Results for crystals of three elements, Grüneisen parameter, heat capacity at 300 K, Debye temperature and linear thermal expansion coefficient at 300 K

For 12 crystals of three elements, Grüneisen parameter, heat capacity at 300 K, Debye temperature and linear thermal expansion coefficient at 300 K were computed with PET-OMAD-S, using UPET 0.3.1, and are collected below.

| crystal | Grüneisen parameter at 300 K | isobaric heat capacity at 300 K (J/(K·mol of atoms)) | elastic Debye temperature (K) | linear thermal expansion at 300 K (×10⁻⁶/K) |
|---|---|---|---|---|
| B4AsN3 (P-43m) | 1.3 | 12.7 | 1149 | 4.36 |
| Ta2NbB6 (R-3m) | 2.1 | 16.9 | 663 | 7.98 |
| Al2PN (P3m1) | 0.8 | 19.1 | 549 | 4.94 |
| YScN2 (P3m1) | 1.0 | 19.8 | 467 | 5.36 |
| LiAlSi (half-Heusler) | 1.1 | 21.3 | 642 | 11.10 |
| LuBSe3 (R-3c) | 1.6 | 22.4 | 223 | 14.87 |
| Ni8WMo (P4/m) | 2.0 | 23.5 | 437 | 9.45 |
| NbVIr6 (Fm-3m) | 2.7 | 24.2 | 445 | 7.84 |
| GaIn2Sb3 (P3m1) | 1.0 | 24.3 | 204 | 9.68 |
| Cd4Te3Se (P-43m) | 0.4 | 24.3 | 158 | 3.52 |
| Na5Li3Te4 (P-43m) | 1.3 | 24.6 | 188 | 28.23 |
| Y3AgIr2 (P-3m1) | 1.8 | 24.6 | 239 | 10.61 |

Set side by side, Debye temperature and heat capacity at 300 K mostly run against each other, a higher Debye temperature going with a lower heat capacity at 300 K. Not every pair follows the tendency. The Debye temperature of NbVIr6 is higher than that of LuBSe3 (445 K versus 223 K), while its heat capacity at 300 K of 24.2 J/(K·mol of atoms) is higher than the 22.4 J/(K·mol of atoms) of LuBSe3.